# Comparing linear thermal expansion coefficient at 300 K and Debye temperature across crystals of space group P4/mmm

Here, 13 crystals of space group P4/mmm are listed with their linear thermal expansion coefficient at 300 K and Debye temperature. Each value was computed with PBEsol in Quantum ESPRESSO.

| crystal | linear thermal expansion at 300 K (×10⁻⁶/K) | elastic Debye temperature (K) |
|---|---|---|
| SrAgO2 | 16.9 | 387.8 |
| NbAlRu2 | 6.6 | 488.1 |
| ZrHfGe2 | 8.1 | 297.9 |
| Y2PS | 9.6 | 444.7 |
| Mg2SeS | 16.9 | 461.5 |
| Na2IBr | 46.5 | 181.6 |
| TiNbH4 | 4.5 | 555.9 |
| Cs2HF | 43.2 | 161.4 |
| ScInN2 | 9.7 | 621.7 |
| CaPbF4 | 22.0 | 309.0 |
| RbKCl2 | 38.0 | 198.7 |
| Mg4SiGe | 14.7 | 485.8 |
| VRh | 8.9 | 473.2 |

The linear thermal expansion coefficient at 300 K and the Debye temperature seem to move in opposite directions. There may be exceptions to this. Comparing Mg2SeS and ZrHfGe2 shows an exception. The linear thermal expansion coefficient at 300 K is larger for Mg2SeS (16.9 ×10⁻⁶/K) than for ZrHfGe2 (8.1 ×10⁻⁶/K). The Debye temperature, however, is higher for Mg2SeS (461.5 K) than for ZrHfGe2 (297.9 K). Likewise, ScInN2 and NbAlRu2 go against the tendency. The linear thermal expansion coefficient at 300 K is larger for ScInN2 (9.7 ×10⁻⁶/K) than for NbAlRu2 (6.6 ×10⁻⁶/K). The Debye temperature of ScInN2 (621.7 K) is nevertheless higher than that of NbAlRu2 (488.1 K). The table spans values of the Debye temperature from 161.4 K to 621.7 K. The top value is found for ScInN2. The bottom value is found for Cs2HF.